## Crystals with the cubic perovskite structure that contain fluorine: volume per atom, longitudinal speed of sound and Debye temperature

The volume per atom, longitudinal speed of sound and Debye temperature given here for 8 crystals with the cubic perovskite structure that contain fluorine are computed values. They come from r2SCAN calculations carried out with the unnamed plane-wave code.

| crystal | volume per atom (Å³) | longitudinal speed of sound (km/s) | elastic Debye temperature (K) |
|---|---|---|---|
| NaMgF3 | 11.749 | 6.98 | 588.5 |
| KNiF3 | 12.881 | 6.14 | 479.8 |
| KZnF3 | 13.250 | 5.84 | 440.9 |
| KMnF3 | 14.566 | 5.76 | 412.0 |
| RbMnF3 | 15.085 | 5.18 | 375.0 |
| KPdF3 | 15.216 | 4.96 | 294.9 |
| KCdF3 | 16.871 | 4.88 | 315.8 |
| RbCdF3 | 17.216 | 4.53 | 299.4 |

The ranking by longitudinal speed of sound is the exact reverse of the ranking by volume per atom.